## Density and mean nearest-neighbour distance of crystals of space group Cmcm that contain tungsten

The following density and mean nearest-neighbour distance values were obtained from MACE calculations with MACE-MPA-0. The set comprised 7 crystals of space group Cmcm that contain tungsten. No calculation was needed for the mean atomic mass, which followed from the formula.

| crystal | density (g/cm³) | mean atomic mass (u) | mean nearest-neighbour distance (Å) |
|---|---|---|---|
| W3Mo | 16.871 | 161.87 | 2.7435 |
| WB | 15.479 | 97.33 | 2.0945 |
| WSiSn | 11.222 | 110.21 | 2.6871 |
| WSiGe | 10.975 | 94.85 | 2.6162 |
| TiWSi | 9.665 | 86.60 | 2.6321 |
| Ti2W | 9.568 | 93.19 | 2.6114 |
| WO3 | 6.650 | 57.96 | 1.8797 |

Crystals with a higher density generally had a higher mean atomic mass as well. Against the tendency, WB shows a higher density than WSiSn (15.479 g/cm³ vs. 11.222 g/cm³), while its mean atomic mass is lower (97.33 u vs. 110.21 u). Although WSiSn had heavier atoms than WB, it was less dense. The volume per atom explained this: 16.3 Å³ for WSiSn and 10.4 Å³ for WB. As density is mean atomic mass over volume per atom, the volume difference was the reason. The upper end of the density range was 16.871 g/cm³, for W3Mo. The lower end was 6.650 g/cm³, for WO3.